The table lists the formation energy, density of states near the Fermi level, net spin moment per atom and volume per atom of 8 crystals that contain lithium, calculated with PBEsol in VASP 6.6.1.

| crystal | formation energy (eV/atom) | DOS within 0.2 eV of the Fermi level (states/eV per atom) | net moment per atom (μB) | volume per atom (Å³) |
|---|---|---|---|---|
| LiFeAgTe2 (C2/m) | 0.1075 | 0.924 | 0.626 | 25.12 |
| Li3IrN (Pm-3m) | 0.4816 | 0.853 | 0.257 | 10.90 |
| Cs2LiMnF6 (Fm-3m) | −2.6885 | 0.474 | 0.400 | 15.28 |
| LiTi2 (P6_3/mmc) | 0.4258 | 1.538 | 0.394 | 15.75 |
| Li2FeO2 (P-3m1) | −1.4855 | 0.346 | 0.800 | 8.53 |
| Li4ReO4 (I4/m) | −1.7818 | 0.184 | 0.010 | 9.81 |
| LiNdMgHg (F-43m) | −0.2251 | 2.382 | 0.969 | 23.43 |
| Li2CoCuO4 (I-4m2) | −1.3027 | 0.620 | 0.147 | 8.16 |

As a rule, though not always, a higher formation energy comes with a higher density of states near the Fermi level. The tendency does not hold for Li3IrN and LiNdMgHg. Although Li3IrN has a higher formation energy (0.4816 eV/atom, against −0.2251 eV/atom for LiNdMgHg), its density of states near the Fermi level of 0.853 states/eV per atom is lower than the 2.382 states/eV per atom of LiNdMgHg. LiNdMgHg has the highest density of states near the Fermi level in the table, at 2.382 states/eV per atom, while Li4ReO4 has the lowest, at 0.184 states/eV per atom.